Point defects in crystals that contain silicon: density of states near the Fermi level, change in volume per atom, distance to the site's neighbours and substitution energy

The density of states near the Fermi level, change in volume per atom, distance to the site's neighbours and substitution energy listed here for 12 point defects in crystals that contain silicon are calculated values (PBEsol, VASP).

```
crystal	crystal structure	defect	DOS within 0.4 eV of the Fermi level (states/eV per atom)	change in volume (%)	mean distance to neighbours (Å)	substitution energy (eV)
NiPdSi	P-62m	Sb-doped, cell of 27 atoms	0.2	3.2	2.490	2.0
V3Si	Pm-3n	Hf-doped, cell of 32 atoms	1.2	2.1	2.782	1.1
NiRuSi4	P4/mmm	Au-doped, cell of 24 atoms	0.3	2.1	2.536	1.2
Si2GeC	P3m1	Bi-doped, cell of 36 atoms	0.3	1.9	2.567	2.5
CoSi2	R-3m	Pd-doped, −1% biaxial strain in the (111) plane, cell of 24 atoms	0.3	1.9	2.427	0.9
HfCo2Si2	I4/mmm	Ru-doped, cell of 25 atoms	0.5	1.8	2.287	0.4
Si9GeC2	Pm	P-doped, cell of 24 atoms	0.1	1.4	2.092	0.9
LaIrSi3	I4mm	As-doped, cell of 25 atoms	0.3	0.9	2.655	0.0
LaCu2Si2	I4/mmm	Ga-doped, cell of 25 atoms	0.3	0.8	2.475	0.4
TiNiSi4	R-3m	Ge-doped, cell of 24 atoms	0.4	0.6	2.518	0.3
NiSi2	fluorite	Mn-doped, cell of 24 atoms	0.2	-1.1	2.287	-0.2
BaPtSi3	I4mm	La-doped, cell of 25 atoms	0.3	-1.4	3.307	-1.1
```

- No crystal in the table exceeds Bi-doped Si2GeC in substitution energy (2.5 eV), and none falls below La-doped BaPtSi3 (-1.1 eV).
- On the whole, the change in volume per atom is larger for crystals whose substitution energy is higher.
- An exception: Bi-doped Si2GeC has a higher substitution energy than Hf-doped V3Si (2.5 eV against 1.1 eV), yet its change in volume per atom is smaller (1.9 % against 2.1 %).